The effective electron mass and mean nearest-neighbour distance shown for the following 8 crystals that contain tantalum were obtained by calculation, with PBE as the method and CP2K as the code.

```
crystal    structure  electron mass (mₑ)  mean nearest-neighbour distance (Å)
TaGaO4        Cmc2_1                0.71                                1.900
ScTaAl2O7       Cmmm                0.50                                1.930
Ta2O5           Pmm2                0.58                                1.934
TaSbO5          Amm2                0.51                                1.945
LuTaO4          C2/m                1.03                                1.962
KLiTa2O6        Pmm2                0.49                                2.021
RbLiTa2O6       Pmm2                0.49                                2.021
NaTaO3        P4/mbm                0.43                                2.093
```

The mean nearest-neighbour distance ranges from 1.900 Å for TaGaO4 to 2.093 Å for NaTaO3. In most cases, a crystal whose mean nearest-neighbour distance is larger has a smaller effective electron mass. One exception is LuTaO4. Its mean nearest-neighbour distance of 1.962 Å is larger than the 1.930 Å of ScTaAl2O7, but its effective electron mass, 1.03 mₑ, is larger than that of ScTaAl2O7, 0.50 mₑ.